We computed density, maximum zone-centre phonon frequency without LO shift and minimum optical phonon frequency with PBEsol in GPAW for 8 crystals that contain silicon, and the table gives the results. The formula alone gives the mean atomic mass, so that column does not depend on the calculations.

| crystal | density (g/cm³) | max. phonon at Γ, no LO shift (cm⁻¹) | mean atomic mass (u) | min. optical phonon at Γ (cm⁻¹) |
|---|---|---|---|---|
| LiSi2 (CdI2 type) | 1.94 | 483.11 | 21.04 | 200.04 |
| Si2Sn (Imm2) | 3.97 | 466.19 | 58.29 | 66.70 |
| Si4Ge5Sn (I-4) | 4.36 | 400.27 | 59.42 | 92.70 |
| TiVSi2 (Cmmm) | 4.78 | 394.44 | 38.74 | 77.12 |
| ZrTiSi2 (Pmmm) | 5.13 | 374.04 | 48.82 | 66.87 |
| LiPtSi (half-Heusler) | 8.30 | 434.87 | 76.70 | 260.87 |
| HfPd2Si2 (I4/mmm) | 9.62 | 550.04 | 89.50 | 54.87 |
| NiIrSiGe (Pmc2_1) | 10.65 | 387.76 | 87.91 | 101.11 |

Looking at the density, NiIrSiGe sits at the top with 10.65 g/cm³, while LiSi2 is at the bottom with 1.94 g/cm³. The mean atomic mass and the density move in the same direction for most of these crystals, with a higher mean atomic mass generally meaning a higher density.

The tendency does not hold for Si2Sn and TiVSi2. The mean atomic mass is 58.29 u for Si2Sn and 38.74 u for TiVSi2, while the density is 3.97 g/cm³ and 4.78 g/cm³ respectively, so the density of Si2Sn is lower. Why is Si2Sn less dense than TiVSi2 when its atoms are heavier? Each atom takes up more room (24.4 Å³ against 13.5 Å³), and that explains it.